Notes on point defects in crystals that contain carbon: distance to the site's neighbours, change in volume per atom, substitution energy and density of states near the Fermi level

We look at 9 point defects in crystals that contain carbon in this table. The distance to the site's neighbours, change in volume per atom, substitution energy and density of states near the Fermi level were calculated with PBEsol, using VASP 6.6.1.

```
crystal   crystal structure                      defect  mean distance to neighbours (Å)  change in volume (%)  substitution energy (eV)  DOS within 0.4 eV of the Fermi level (states/eV per atom)
Ta4NbC5                C2/m   W-doped, cell of 30 atoms                            2.209                  −0.5                     1.676                                                       0.33
HfNbCN                  R3m  Zr-doped, cell of 28 atoms                            2.264                   1.0                    −0.984                                                       0.30
TiMoC2                 R-3m  Pb-doped, cell of 28 atoms                            2.303                   3.5                     7.073                                                       0.33
SnGeSiC                P3m1  As-doped, cell of 36 atoms                            2.165                  −0.6                     1.485                                                       0.14
NbMo2CN2              P-6m2   P-doped, cell of 24 atoms                            2.297                   3.5                     0.959                                                       0.31
Hf4C3N                 Cmmm   S-doped, cell of 32 atoms                            2.446                   2.7                     1.929                                                       0.20
TiNbC2                 R-3m   N-doped, cell of 28 atoms                            2.194                  −0.4                    −1.686                                                       0.32
NbWC                   P3m1  Ta-doped, cell of 27 atoms                            2.149                   0.5                    −0.824                                                       0.37
Ta2C              CdI2 type  Mo-doped, cell of 27 atoms                            2.143                  −0.5                     0.740                                                       0.30
```

In most cases a larger change in volume per atom goes with a larger distance to the site's neighbours. Compare Ta-doped NbWC with W-doped Ta4NbC5. The change in volume per atom is 0.5 % for Ta-doped NbWC and −0.5 % for W-doped Ta4NbC5. By the tendency, you would expect the opposite of what we find: the distance to the site's neighbours of Ta-doped NbWC is smaller, 2.149 Å against 2.209 Å. We treat the defects as neutral. Atoms added or removed are exchanged with the pure elements, and the energies are given on that basis.